The table lists the change in volume per atom, distance to the site's neighbours and substitution energy of 16 bismuth-doped crystals that contain germanium. All values were calculated with MACE-MPA-0 in MACE.

\begin{tabular}{lrrrrr}
\hline
crystal & crystal structure & defect & change in volume (\%) & mean distance to neighbours (Å) & substitution energy (eV) \\
\hline
GeO2 & P3\_121 & Bi-doped, cell of 27 atoms & 8.10 & 2.16 & 2.784 \\
SiGe5N8 & R-3m & Bi-doped, cell of 28 atoms & 6.09 & 2.14 & 3.090 \\
Si3Ge3N8 & Cc & Bi-doped, cell of 28 atoms & 5.03 & 2.15 & 3.733 \\
Si2GeO6 & C2 & Bi-doped, cell of 36 atoms & 4.69 & 2.14 & 3.197 \\
GeSnO4 & P-42\_1m & Bi-doped, cell of 24 atoms & 3.35 & 2.18 & 2.637 \\
Zr2SiGeO8 & I-4 & Bi-doped, cell of 24 atoms & 3.17 & 2.37 & 7.731 \\
Si4Ge3C & Amm2 & Bi-doped, cell of 32 atoms & 2.99 & 2.60 & 0.152 \\
SiGe6C & P3m1 & Bi-doped, cell of 32 atoms & 2.54 & 2.63 & 1.050 \\
TiPtGe & half-Heusler & Bi-doped, cell of 24 atoms & 2.36 & 2.69 & 1.531 \\
Si7Ge & Amm2 & Bi-doped, cell of 32 atoms & 1.77 & 2.64 & 1.317 \\
Si6GeC5 & Cm & Bi-doped, cell of 48 atoms & 1.67 & 2.51 & 2.876 \\
Si11Ge & P3m1 & Bi-doped, cell of 48 atoms & 1.12 & 2.63 & 1.302 \\
Si2GeSn & R3m & Bi-doped, cell of 28 atoms & 0.54 & 2.69 & 0.726 \\
Ga4GeSb2Se & I-42m & Bi-doped, cell of 40 atoms & 0.52 & 2.74 & 0.418 \\
Si3Ge3Sn2 & Cm & Bi-doped, cell of 32 atoms & 0.46 & 2.73 & 0.569 \\
SiGe & Imm2 & Bi-doped, cell of 32 atoms & 0.37 & 2.70 & 0.799 \\
\hline
\end{tabular}

A larger distance to the site's neighbours tended to go with a smaller change in volume per atom in this table. Not every pair followed it. Bi-doped TiPtGe had a larger distance to the site's neighbours than Bi-doped Si11Ge (2.69 Å against 2.63 Å), but a change in volume per atom of 2.36 %, which was larger than the 1.12 % of Bi-doped Si11Ge.

The 4 crystals that contain oxygen averaged 2.21 Å in distance to the site's neighbours, while all other crystals averaged 2.57 Å. Bi-doped GeO2 and Bi-doped GeSnO4 showed that a similar distance to the site's neighbours (2.16 Å against 2.18 Å) need not mean a similar change in volume per atom: they had 8.10 % and 3.35 %. Defect energies were computed for neutral defects, with atoms exchanged with the pure elements.